The data cover 12 crystals of three elements. Their formation energy, volume per atom and minimum direct gap were computed in Quantum ESPRESSO at the revPBE+D3(BJ) level.

<table>
<tr><th>crystal</th><th>structure</th><th>formation energy (eV/atom)</th><th>volume per atom (Å³)</th><th>minimum direct gap (eV)</th></tr>
<tr><td>Ga3AsN4</td><td>P3m1</td><td>-0.0704</td><td>12.5</td><td>0.7</td></tr>
<tr><td>Ga3InN4</td><td>P3m1</td><td>-0.3385</td><td>12.4</td><td>0.8</td></tr>
<tr><td>BeHgS2</td><td>R3m</td><td>-0.5470</td><td>18.8</td><td>0.9</td></tr>
<tr><td>Cd2SeS</td><td>P3m1</td><td>-0.5859</td><td>26.6</td><td>0.9</td></tr>
<tr><td>MgHgS2</td><td>R3m</td><td>-0.8720</td><td>23.6</td><td>0.9</td></tr>
<tr><td>CdPbI4</td><td>P3m1</td><td>-0.9320</td><td>37.7</td><td>2.3</td></tr>
<tr><td>KBiO2</td><td>P4mm</td><td>-1.2083</td><td>17.3</td><td>1.1</td></tr>
<tr><td>Mg2SeS</td><td>P3m1</td><td>-1.3712</td><td>23.6</td><td>3.2</td></tr>
<tr><td>LiBiO2</td><td>P4mm</td><td>-1.4629</td><td>13.5</td><td>1.6</td></tr>
<tr><td>K3Ca2Cl7</td><td>I4/mmm</td><td>-2.3704</td><td>31.2</td><td>5.3</td></tr>
<tr><td>Rb3Ca2Cl7</td><td>I4/mmm</td><td>-2.4031</td><td>32.6</td><td>5.4</td></tr>
<tr><td>LaAlO3</td><td>cubic perovskite</td><td>-3.3333</td><td>10.8</td><td>3.7</td></tr>
</table>

Crystals with a higher formation energy mostly have a smaller minimum direct gap. This is a tendency, and exceptions occur. CdPbI4 and KBiO2 form an exception. The formation energy of CdPbI4 is -0.9320 eV/atom, against -1.2083 eV/atom for KBiO2. The minimum direct gap of CdPbI4 is 2.3 eV, which is larger than the 1.1 eV of KBiO2. The minimum direct gap ranges from 0.7 eV for Ga3AsN4 to 5.4 eV for Rb3Ca2Cl7.